Calculated densities of states near the Fermi level of crystals that contain tantalum

For 14 crystals that contain tantalum we computed the densities of states near the Fermi level at the rSCAN level in GPAW. The results are given in the following table. The crystal structures used here had been relaxed beforehand with r2SCAN. Unlike the other columns, the mean atomic mass is simply worked out from the formula.

| crystal | DOS within 0.2 eV of the Fermi level (states/eV per atom) | mean atomic mass (u) |
|---|---|---|
| TaAl3 (I4/mmm) | 0.15 | 65.5 |
| TaWSi3Ge (Cm) | 0.22 | 86.9 |
| TiTaSi4 (F222) | 0.25 | 56.9 |
| TaSi3Ge3C (P3m1) | 0.26 | 61.9 |
| Ti2TaSi6 (C222) | 0.28 | 49.5 |
| TaB2 (P6/mmm) | 0.32 | 67.5 |
| TaAl5CuMo (P4/mmm) | 0.38 | 59.4 |
| Ta3WSi2Ge2 (Pm) | 0.41 | 116.0 |
| TaAlRhRu (P4mm) | 0.56 | 103.0 |
| TaWSiC (R3m) | 0.70 | 101.2 |
| TaCo6W (P-6m2) | 0.89 | 89.8 |
| TaVW2 (Pmmm) | 0.90 | 149.9 |
| HfTa2NbMo4 (P4/mmm) | 0.94 | 127.1 |
| TiTaW2 (Pmmm) | 1.19 | 149.1 |

For the density of states near the Fermi level, the range runs from 0.15 states/eV per atom for TaAl3 up to 1.19 states/eV per atom for TiTaW2. There is a tendency for a higher mean atomic mass to come with a higher density of states near the Fermi level, with some exceptions.

One exception is TaAl3 compared with Ti2TaSi6: TaAl3 has the higher mean atomic mass of the two (65.5 u against 49.5 u), yet its density of states near the Fermi level is lower (0.15 states/eV per atom against 0.28 states/eV per atom). On average, the density of states near the Fermi level is 0.72 states/eV per atom for the 6 crystals that contain tungsten and 0.39 states/eV per atom for all others.